For 6 hydrogen-doped crystals, the gap between filled and empty levels, substitution energy and maximum atomic spin moment were computed with r2SCAN in VASP. The table shows them.

```json
[
  {"crystal": "Li2O", "crystal structure": "antifluorite", "defect": "H-doped, cell of 48 atoms", "gap between filled and empty levels (eV)": 0.00, "substitution energy (eV)": 8.168, "max. spin moment of an atom (μB)": 0.01},
  {"crystal": "ThO2", "crystal structure": "fluorite", "defect": "H-doped, cell of 24 atoms", "gap between filled and empty levels (eV)": 0.00, "substitution energy (eV)": 6.561, "max. spin moment of an atom (μB)": 0.09},
  {"crystal": "SrSiO3", "crystal structure": "cubic perovskite", "defect": "H-doped, cell of 40 atoms", "gap between filled and empty levels (eV)": 0.92, "substitution energy (eV)": 5.856, "max. spin moment of an atom (μB)": 0.26},
  {"crystal": "GeNi2O4", "crystal structure": "spinel", "defect": "H-doped, cell of 28 atoms", "gap between filled and empty levels (eV)": 1.04, "substitution energy (eV)": 3.881, "max. spin moment of an atom (μB)": 1.67},
  {"crystal": "CaSeO4", "crystal structure": "I4_1/a", "defect": "H-doped, cell of 24 atoms", "gap between filled and empty levels (eV)": 1.64, "substitution energy (eV)": 3.418, "max. spin moment of an atom (μB)": 0.25},
  {"crystal": "CaCrF4", "crystal structure": "I4/mcm", "defect": "H-doped, cell of 24 atoms", "gap between filled and empty levels (eV)": 2.22, "substitution energy (eV)": 4.912, "max. spin moment of an atom (μB)": 3.78}
]
```

There is a tendency for the substitution energy to be lower in crystals whose gap between filled and empty levels is larger. Not every pair follows the tendency. H-doped CaCrF4 has a larger gap between filled and empty levels than H-doped GeNi2O4 (2.22 eV against 1.04 eV), yet its substitution energy of 4.912 eV is higher than the 3.881 eV of H-doped GeNi2O4.

The defects are neutral, and their energies are for atoms exchanged with the pure elements.